Table of volume per atom and Debye temperature for crystals that contain arsenic

Calculated data: volume per atom and Debye temperature of 9 crystals that contain arsenic. Method: PBEsol. Program: VASP. The mean atomic mass is not a calculated result. It follows from the formula.

\begin{tabular}{lrrr}
\hline
crystal & volume per atom (Å³) & mean atomic mass (u) & elastic Debye temperature (K) \\
\hline
KMnAs (P4/nmm) & 23.314 & 56 & 247.93 \\
YCuAs2 (P4/nmm) & 18.123 & 76 & 364.09 \\
GaIn3As4 (P-4m2) & 26.829 & 89 & 252.32 \\
Sc2AsS (R-3m) & 18.504 & 49 & 474.59 \\
Mg6As3P (R-3m) & 22.878 & 40 & 400.38 \\
Ga3InSbAs3 (Cm) & 25.496 & 84 & 277.07 \\
OsAsP (P2\_12\_12) & 15.755 & 99 & 483.94 \\
Al3InAs3P (Amm2) & 23.479 & 56 & 352.69 \\
Ga2In2SbAs3 (R3m) & 26.931 & 89 & 254.67 \\
\hline
\end{tabular}

There is a tendency here. Crystals with a higher Debye temperature usually have a smaller volume per atom. Ga3InSbAs3 goes against this: its Debye temperature is higher than that of KMnAs (277.07 K against 247.93 K), yet its volume per atom is larger (25.496 Å³ against 23.314 Å³). OsAsP has the highest Debye temperature in the table, 483.94 K. KMnAs has the lowest Debye temperature, 247.93 K.